Calculations with MS2 in VASP 6.6.1 provide the band gaps of the 6 crystals with the rock-salt structure gathered in the table below. Before these calculations were made, the structures had been relaxed with a different method, r2SCAN. The mean atomic mass is listed alongside the calculated values, although it follows simply from the composition given by the formula.

```
crystal,mean atomic mass (u),band gap (eV)
RbCl,60.46,5.58
NaSb,72.38,0.00
CaSe,59.52,2.53
CdO,64.20,0.00
InSb,118.29,0.00
CaO,28.04,4.04
```

The mean atomic mass broadly moves against the band gap, so that crystals whose band gap is larger tend to have a mean atomic mass that is lower. A departure from this tendency is seen for RbCl and CaSe. Of the two, RbCl has the larger band gap, 5.58 eV compared with 2.53 eV, whereas its mean atomic mass, 60.46 u, is higher than the 59.52 u of CaSe.